Distance to the site's neighbours, density of states near the Fermi level and change in volume per atom of point defects in crystals that contain oxygen

This page collects calculated distance to the site's neighbours, density of states near the Fermi level and change in volume per atom for 8 point defects in crystals that contain oxygen. The calculations were carried out in the unnamed plane-wave code at the r2SCAN level.

| crystal | crystal structure | defect | mean distance to neighbours (Å) | DOS within 0.4 eV of the Fermi level (states/eV per atom) | change in volume (%) |
|---|---|---|---|---|---|
| TiRuO4 | Cmmm | In-doped, cell of 24 atoms | 2.126 | 0.249 | 2.9 |
| RuO2 | Pa-3 | Bi-doped, cell of 24 atoms | 2.238 | 0.561 | 6.0 |
| TiIrO4 | Cmmm | N-doped, cell of 24 atoms | 1.959 | 0.339 | 0.4 |
| La2CuO4 | Cmce | 6.25% N | 1.873 | 0.166 | -0.8 |
| NaFeO2 | R-3m | As-doped, cell of 28 atoms | 2.326 | 0.190 | 5.5 |
| ZnCdO2 | R-3m | 25% Cl | 2.807 | 0.075 | 26.1 |
| HfWO5 | Pm | F-doped, cell of 28 atoms | 2.007 | 0.055 | -1.7 |
| CaRuPb2O6 | R-3 | In-doped, cell of 30 atoms | 2.237 | 0.159 | -1.2 |

When the crystals are compared by change in volume per atom, those with the larger values are mostly found to have a larger distance to the site's neighbours too. N-doped TiIrO4 and In-doped CaRuPb2O6 go against this. Although the change in volume per atom of N-doped TiIrO4 (0.4 %) is larger than that of In-doped CaRuPb2O6 (-1.2 %), a smaller distance to the site's neighbours is obtained for N-doped TiIrO4: 1.959 Å against 2.237 Å. For ZnCdO2 with 25% Cl, a distance to the site's neighbours of 2.807 Å is calculated, which is the largest in the table. The smallest distance to the site's neighbours is that of La2CuO4 with 6.25% N, 1.873 Å.